Computed band gap and effective electron mass across crystals that contain aluminium

Here are 11 crystals that contain aluminium with their band gap and effective electron mass. Every value was computed with LAK, and the runs were done in VASP 6.6.1. The crystal structures were relaxed beforehand with PBE.

| crystal | structure | band gap (eV) | electron mass (mₑ) |
|---|---|---|---|
| TiTaAlO6 | P4_2nm | 2.59 | 1.52 |
| HfAl2PbO6 | P4/mmm | 2.71 | 0.58 |
| AlInCu2O4 | P2/m | 1.39 | 0.56 |
| YScAl2N4 | Pmm2 | 1.47 | 0.40 |
| YAl2InO6 | R32 | 3.12 | 0.38 |
| AlGaO3 | R3c | 4.65 | 0.34 |
| Sc4Al2GaN7 | I4mm | 0.95 | 0.32 |
| AlInO3 | R3 | 3.05 | 0.30 |
| Al2GaAsN2 | P2_1 | 2.93 | 0.23 |
| Al2GaSb2As | P3m1 | 0.71 | 0.10 |
| AlGa4As5 | R3m | 1.26 | 0.07 |

The largest effective electron mass belongs to TiTaAlO6 and the smallest effective electron mass to AlGa4As5, with 1.52 mₑ and 0.07 mₑ respectively. The band gap does not follow the effective electron mass in any obvious way here.